Density of states near the Fermi level and maximum atomic spin moment of crystals of two elements

For 10 crystals of two elements, the density of states near the Fermi level and maximum atomic spin moment were calculated with WC. The program used was SIESTA. The table below shows the results.

```
crystal,structure,DOS within 0.2 eV of the Fermi level (states/eV per atom),max. spin moment of an atom (μB)
VO2,rutile,0.475,1.01
TaFe3,Fm-3m,0.506,2.52
MnNi,CsCl type,0.750,3.43
CoCu3,Imm2,0.809,1.38
FeNi,WC type,0.821,2.51
CoCu,C2,0.872,1.64
Fe2Ni,CdI2 type,0.917,2.52
CoCu,WC type,1.032,1.56
HfCo,CsCl type,1.064,0.49
Fe3Ni2,R-3m,1.116,2.73
```

Among these crystals, the density of states near the Fermi level ranges from 0.475 states/eV per atom for VO2 to 1.116 states/eV per atom for Fe3Ni2. Knowing the density of states near the Fermi level of a crystal in this table does not tell us much about its maximum atomic spin moment.